### Density, formation energy, band gap and mean nearest-neighbour distance of crystals that contain silicon

Each of the 8 crystals that contain silicon in the table was calculated with WC in GPAW, and the columns give the density, formation energy, band gap and mean nearest-neighbour distance that came out.

| crystal | density (g/cm³) | formation energy (eV/atom) | band gap (eV) | mean nearest-neighbour distance (Å) |
|---|---|---|---|---|
| SiGeSn2 (P3m1) | 5.078 | 0.09 | 0.000 | 2.5207 |
| HfWSi (P3m1) | 12.324 | 0.03 | 0.000 | 2.5521 |
| Si3As4 (P-43m) | 4.293 | −0.01 | 0.244 | 2.4049 |
| Si5GeC6 (P31m) | 3.703 | −0.15 | 2.231 | 1.8940 |
| CrSi2 (P6_422) | 5.117 | −0.42 | 0.332 | 2.4601 |
| TiNiSi (half-Heusler) | 5.299 | −0.81 | 0.774 | 2.3930 |
| SiPb2O4 (I4/mmm) | 9.431 | −1.69 | 1.408 | 2.0374 |
| SiO2 (P6_222) | 2.373 | −2.76 | 5.587 | 1.6242 |

The formation energy spans the range from −2.76 eV/atom for SiO2 to 0.09 eV/atom for SiGeSn2. Most crystals with a larger band gap show a lower formation energy, but this holds as a tendency rather than a rule. The tendency does not hold for Si5GeC6 and TiNiSi. The band gap of Si5GeC6 is larger, 2.231 eV compared with 0.774 eV, but its formation energy, −0.15 eV/atom, is higher than that of TiNiSi, −0.81 eV/atom.